For this table we took 13 crystals that contain cobalt and ran PBE+U calculations in VASP to get their band gap on the k-point mesh, formation energy and maximum atomic spin moment. A gap below 0.1 eV counts as zero.

| crystal | structure | gap on the k-point mesh (eV) | formation energy (eV/atom) | max. spin moment of an atom (μB) |
|---|---|---|---|---|
| BaSrCoF6 | Aea2 | 3.32 | -3.56 | 2.78 |
| La5CoRe3O16 | P-1 | 0.10 | -2.96 | 2.64 |
| Y2CoOsO7 | Imma | 0.00 | -2.58 | 2.99 |
| Ca2CrCoO5 | Cc | 1.23 | -2.53 | 2.94 |
| CsHfCoO4 | Imm2 | 1.60 | -2.50 | 2.98 |
| LiCoP2O7 | P1 | 1.25 | -2.37 | 3.16 |
| EuCoO2 | Cmmm | 0.55 | -2.08 | 6.69 |
| Na2CoSn2O6 | Fdd2 | 0.78 | -1.81 | 2.67 |
| Mn4CdCoO8 | F-43m | 0.00 | -1.78 | 4.08 |
| SrCo3Ir4O12 | Im-3 | 0.00 | -1.38 | 2.52 |
| Eu2Co12P7 | P-6 | 0.00 | -0.66 | 6.62 |
| GdCoSn | Pnma | 0.00 | -0.44 | 6.95 |
| Gd4AlCo | F-43m | 0.00 | -0.21 | 7.06 |

There was a rough trend the other way round: a higher formation energy tended to come with a smaller band gap on the k-point mesh. One exception was Na2CoSn2O6 against Y2CoOsO7. Na2CoSn2O6 had the higher formation energy (-1.81 eV/atom against -2.58 eV/atom), yet its band gap on the k-point mesh was larger, 0.78 eV against 0.00 eV.